## Computed values of ionisation energy, electron affinity and minimum direct gap for films with (11-20) faces

Calculated values of ionisation energy, electron affinity and minimum direct gap are given below for 20 films with (11-20) faces. All were obtained with optB88-vdW using CP2K 2026.2. The calculations were performed on structures previously relaxed at the PBEsol level.

<table>
<tr><th>crystal</th><th>crystal structure</th><th>film</th><th>ionisation energy (eV)</th><th>electron affinity (eV)</th><th>minimum direct gap (eV)</th></tr>
<tr><td>AgInTe2(11-20)</td><td>R-3m</td><td>4.2 Å</td><td>5.5</td><td>3.7</td><td>1.8</td></tr>
<tr><td>Ga3SbAs2(11-20)</td><td>P3m1</td><td>4.1 Å</td><td>5.1</td><td>3.9</td><td>1.6</td></tr>
<tr><td>LaYO3(11-20)</td><td>P3m1</td><td>3.8 Å</td><td>4.6</td><td>1.8</td><td>3.0</td></tr>
<tr><td>Ga5As4P(11-20)</td><td>R3m</td><td>4.0 Å</td><td>5.4</td><td>3.8</td><td>1.8</td></tr>
<tr><td>SnC(11-20)</td><td>wurtzite</td><td>3.6 Å, H-capped</td><td>5.7</td><td>1.6</td><td>4.4</td></tr>
<tr><td>Al2SbAs(11-20)</td><td>R3m</td><td>12.6 Å</td><td>5.2</td><td>4.4</td><td>1.3</td></tr>
<tr><td>TlBiTeSe(11-20)</td><td>R3m</td><td>8.7 Å</td><td>4.7</td><td>3.9</td><td>1.1</td></tr>
<tr><td>KLuF4(11-20)</td><td>R-3m</td><td>5.8 Å</td><td>8.1</td><td>2.3</td><td>5.8</td></tr>
<tr><td>MgZnS2(11-20)</td><td>R3m</td><td>3.9 Å</td><td>6.7</td><td>3.6</td><td>3.1</td></tr>
<tr><td>AlGa4As3P2(11-20)</td><td>R3m</td><td>5.9 Å</td><td>5.4</td><td>5.0</td><td>0.5</td></tr>
<tr><td>Na4HgP2(11-20)</td><td>R-3m</td><td>12.4 Å</td><td>3.8</td><td>3.3</td><td>0.5</td></tr>
<tr><td>AlBN2(11-20)</td><td>–</td><td>7 Å, Al at the surface</td><td>5.2</td><td>2.8</td><td>2.5</td></tr>
<tr><td>AlTlAsP(11-20)</td><td>P3m1</td><td>4.1 Å</td><td>5.8</td><td>4.1</td><td>1.9</td></tr>
<tr><td>Mg3P2(11-20)</td><td>P-3m1</td><td>12.4 Å</td><td>4.6</td><td>3.7</td><td>0.9</td></tr>
<tr><td>LiNbO3(11-20)</td><td>R3c</td><td>5.1 Å</td><td>6.6</td><td>3.0</td><td>3.6</td></tr>
<tr><td>BaCaF4(11-20)</td><td>R-3m</td><td>6.2 Å</td><td>6.5</td><td>1.2</td><td>5.3</td></tr>
<tr><td>Zn5SeS4(11-20)</td><td>R3m</td><td>5.7 Å</td><td>6.2</td><td>3.8</td><td>2.5</td></tr>
<tr><td>Ga3In2As5(11-20)</td><td>R3m</td><td>6.2 Å</td><td>5.0</td><td>4.6</td><td>0.7</td></tr>
<tr><td>Al3In2B5N10(11-20)</td><td>–</td><td>7 Å, In at the surface</td><td>4.4</td><td>3.6</td><td>0.9</td></tr>
<tr><td>Al2GaP3(11-20)</td><td>P3m1</td><td>5.8 Å</td><td>5.7</td><td>5.2</td><td>0.6</td></tr>
</table>

Averaged over the 6 crystals that contain phosphorus, the minimum direct gap is 1.0 eV. For the other crystals the average is 2.7 eV. The electron affinity is mostly smaller where the minimum direct gap is larger. Against this trend, the electron affinity of AlTlAsP(11-20) (4.1 eV) is larger than that of Na4HgP2(11-20) (3.3 eV), even though the minimum direct gap of AlTlAsP(11-20) (1.9 eV) is larger than that of Na4HgP2(11-20) (0.5 eV).